### Point defects in crystals that contain phosphorus compared by substitution energy and density of states near the Fermi level

Each row of the table is one of 13 point defects in crystals that contain phosphorus, and the columns give the substitution energy and density of states near the Fermi level. These values were obtained by calculation with PBEsol in VASP.

```
crystal   crystal structure                      defect  substitution energy (eV)  DOS within 0.4 eV of the Fermi level (states/eV per atom)
Hf3P2                  Pnma   W-doped, cell of 40 atoms                       2.0                                                       0.46
InPt5P               P4/mmm  Ag-doped, cell of 28 atoms                       1.6                                                       0.31
Al4SbP3                 R3m  Ge-doped, cell of 32 atoms                       1.6                                                       0.12
CaCuP              P6_3/mmc  Mg-doped, cell of 24 atoms                       1.1                                                       0.33
Sc2PCl3              P4/mmm  Hf-doped, cell of 24 atoms                       0.9                                                       0.27
WP                  WC type   S-doped, cell of 36 atoms                       0.9                                                       0.37
InBP2                   R3m  Sn-doped, cell of 28 atoms                       0.5                                                       0.18
MoP                 WC type   S-doped, cell of 36 atoms                       0.5                                                       0.37
TaNbMoP3                 R3   S-doped, cell of 24 atoms                       0.1                                                       0.41
CaZnNiP2              I-4m2  Pt-doped, cell of 25 atoms                      -0.1                                                       0.39
In2SbP                  R3m  Te-doped, cell of 28 atoms                      -0.1                                                       0.12
Nb2Cd3P4              P-43m  Mg-doped, cell of 36 atoms                      -0.8                                                       0.56
K4PCl                  R-3m   S-doped, cell of 24 atoms                      -2.2                                                       0.12
```

The density of states near the Fermi level and the substitution energy do not follow each other in any clear way across these crystals. Averaged over the 3 crystals that contain indium, the density of states near the Fermi level is 0.20 states/eV per atom, compared with 0.34 states/eV per atom for the remaining crystals. We treat the defects as neutral, and their energies are given for atoms exchanged with the pure elements.